Computed values of surface energy and mean nearest-neighbour distance for films with (10-10) faces

Listed below are the surface energy and mean nearest-neighbour distance of 14 films with (10-10) faces. None of the values is taken from experiment: each was calculated with Stillinger-Weber, with LAMMPS used for the runs.

```
crystal               crystal structure    film  surface energy (J/m²)  mean nearest-neighbour distance (Å)
GaN(10-10)                     wurtzite   8.3 Å                  2.092                               1.9536
ZnS(10-10)                     wurtzite   9.8 Å                  1.034                               2.3394
Zn2SeS(10-10)                    P6_3mc   6.7 Å                  0.901                               2.3802
Zn3Se2S(10-10)                   P6_3mc  10.3 Å                  0.867                               2.4029
ZnSe(10-10)                    wurtzite  10.5 Å                  0.823                               2.4547
Zn2CdHg3Se3S3(10-10)               P31m   6.2 Å                  0.779                               2.4549
Zn3Cd3TeSe3S2(10-10)               P31m   6.3 Å                  0.872                               2.4615
CdS(10-10)                     wurtzite  18.2 Å                  0.796                               2.5261
HgS(10-10)                     wurtzite  14.4 Å                  0.573                               2.5360
Cd6TeSe2S3(10-10)                  P31m   6.5 Å                  0.804                               2.5631
CdSe(10-10)                    wurtzite  15.2 Å                  0.676                               2.6194
HgSe(10-10)                    wurtzite  15.1 Å                  0.461                               2.6338
ZnTe(10-10)                    wurtzite  15.1 Å                  0.624                               2.6415
CdTe(10-10)                    wurtzite  16.2 Å                  0.477                               2.8171
```

At one end of the range lies CdTe(10-10), whose mean nearest-neighbour distance of 2.8171 Å is the largest in the table. At the other end lies GaN(10-10), with 1.9536 Å. Crystals with a higher surface energy are generally found to have a smaller mean nearest-neighbour distance, although the trend is not followed in every case. The trend does not hold for Zn3Cd3TeSe3S2(10-10) and ZnSe(10-10): although Zn3Cd3TeSe3S2(10-10) has the higher surface energy of the two (0.872 J/m² against 0.823 J/m²), its mean nearest-neighbour distance of 2.4615 Å is larger than the 2.4547 Å of ZnSe(10-10).